## Crystals of space group F-43m: effective electron mass, band gap and formation energy

This table holds calculated effective electron mass, band gap and formation energy for 13 crystals of space group F-43m. The method is PBEsol, and the program is Quantum ESPRESSO. The mean atomic mass is read off the formula. It is not an output of the calculations.

| crystal | electron mass (mₑ) | mean atomic mass (u) | band gap (eV) | formation energy (eV/atom) |
|---|---|---|---|---|
| Li5SbO | 0.131 | 24.64 | 0.82 | -0.9167 |
| ZnIn4CdS8 | 0.117 | 63.82 | 1.15 | -0.6483 |
| BaCaFeH6 | 1.308 | 26.59 | 1.15 | -0.5359 |
| CsRbPdCl6 | 0.773 | 59.72 | 1.28 | -1.2724 |
| KCaZrBiO6 | 0.343 | 47.54 | 1.53 | -2.1790 |
| CsRbNiF6 | 3.978 | 43.45 | 1.76 | -2.2477 |
| CsTlSnCl6 | 0.483 | 74.30 | 2.44 | -1.3310 |
| NaCaHfNbO6 | 0.491 | 43.05 | 2.55 | -2.9538 |
| TaPbSbO6 | 0.356 | 67.32 | 2.80 | -1.9197 |
| CsRbLiInCl6 | 0.482 | 55.28 | 2.87 | -1.7149 |
| TlAgGeF6 | 0.887 | 55.43 | 2.91 | -2.0048 |
| SiGeO4 | 0.490 | 27.45 | 4.26 | -2.1959 |
| MgZnAl4O8 | 0.360 | 23.26 | 4.43 | -2.8798 |

Crystals with a higher formation energy mostly have a smaller band gap. CsRbLiInCl6 and CsRbNiF6 go against this. CsRbLiInCl6 has the higher formation energy, -1.7149 eV/atom to -2.2477 eV/atom, while its band gap of 2.87 eV is larger than the 1.76 eV of CsRbNiF6. The band gap ranges from 0.82 eV for Li5SbO up to 4.43 eV for MgZnAl4O8. Measured band gaps are usually larger than those calculated with PBEsol.